For 12 selenium-doped crystals, the table gives the distance to the site's neighbours, gap between filled and empty levels and change in volume per atom, as calculated with r2SCAN in the unnamed plane-wave code.

```
crystal      crystal structure                      defect  mean distance to neighbours (Å)  gap between filled and empty levels (eV)  change in volume (%)
Zn2Sn2Sb3As                 C2  Se-doped, cell of 32 atoms                           2.6973                                      0.00                -0.269
In6As5P                   P3m1  Se-doped, cell of 48 atoms                           2.7560                                      0.00                 0.925
GaInAsP             I2_12_12_1  Se-doped, cell of 32 atoms                           2.6446                                      0.00                 1.163
Nb3AsP2                     C2  Se-doped, cell of 36 atoms                           2.6051                                      0.00                 0.553
Ba2LaRuO6                  R-3  Se-doped, cell of 30 atoms                           2.4724                                      0.74                 5.518
Ag2GeS3                 Cmc2_1  Se-doped, cell of 48 atoms                           2.3023                                      0.91                 0.512
Ta2O5                     Cmmm  Se-doped, cell of 42 atoms                           2.5673                                      1.85                 0.187
CaSiO3        cubic perovskite  Se-doped, cell of 40 atoms                           2.1758                                      3.15                 6.393
YGaO3                     Pnma  Se-doped, cell of 40 atoms                           2.4767                                      3.64                 4.584
MgAl2O4                 spinel  Se-doped, cell of 56 atoms                           2.3588                                      4.60                 2.797
SiO2                     I-42d  Se-doped, cell of 24 atoms                           2.2354                                      4.78                 4.156
BeO                   P4_2/mnm  Se-doped, cell of 32 atoms                           2.0263                                      5.85                 7.700
```

The distance to the site's neighbours tends to be smaller where the change in volume per atom is larger. An exception: the change in volume per atom of Se-doped In6As5P is larger than that of Se-doped Ta2O5 (0.925 % against 0.187 %), but its distance to the site's neighbours is larger (2.7560 Å against 2.5673 Å). The change in volume per atom is largest for Se-doped BeO (7.700 %) and smallest for Se-doped Zn2Sn2Sb3As (-0.269 %). Of the crystals, 7 contain oxygen. Their mean change in volume per atom is 4.476 %, against 0.577 % for the others.